### Calculated elastic constant C33 and Young's modulus for crystals that contain cobalt

None of the values in this table are measured. The elastic constant C33 and Young's modulus of these 6 crystals that contain cobalt come from MEAM calculations carried out in LAMMPS 22 Jul 2025. Do not confuse the mean atomic mass with the calculated values. It is taken from the formula.

```
crystal            C33 (GPa)  mean atomic mass (u)  Young's modulus (GPa)
Co6Pd (P-3m1)         366.36                 65.72                 236.95
FeCo4Ni3 (P3m1)       365.58                 58.46                 229.90
FeCoNi (P3m1)         339.61                 57.82                 203.16
Fe2Co3Ni3 (P-4m2)     278.87                 58.07                 221.33
Fe2Co3Ni2 (I4mm)      255.91                 57.98                 198.94
Fe2CoNi (I-4m2)       247.70                 57.33                 181.14
```

If we sort the table by elastic constant C33, Co6Pd comes out on top with 366.36 GPa and Fe2CoNi at the bottom with 247.70 GPa. You will see that elastic constant C33 and Young's modulus tend to rise together: where the elastic constant C33 is higher, the Young's modulus is mostly higher as well. FeCoNi and Fe2Co3Ni3 run against this: FeCoNi has the higher elastic constant C33 (339.61 GPa against 278.87 GPa), yet its Young's modulus is lower (203.16 GPa against 221.33 GPa).